This table holds calculated bulk modulus and volume per atom for 9 crystals of space group Pnnm. The method is PET-OMAD-S, the program UPET. Unlike the other columns, the mean atomic mass comes from the formula alone.

```
crystal  bulk modulus (GPa)  mean atomic mass (u)  volume per atom (Å³)
FeS2                    163                  40.0                  13.0
SrCl2                    29                  52.8                  32.5
RuP2                    182                  54.3                  14.3
FeAs2                   142                  68.6                  14.8
InS                      32                  73.4                  23.1
RuAs2                   149                  83.6                  16.6
OsS2                    170                  84.8                  15.2
FeTe2                   103                 103.7                  20.6
W2C                     328                 126.6                  12.3
```

In most cases, the crystals with the larger volume per atom have the lower bulk modulus. Exceptions exist. For RuP2, the volume per atom is 14.3 Å³ and the bulk modulus 182 GPa, for FeS2 they are 13.0 Å³ and 163 GPa, so the volume per atom of RuP2 is larger while its bulk modulus is higher. At 328 GPa, the bulk modulus of W2C is the highest in the table. At 29 GPa, that of SrCl2 is the lowest.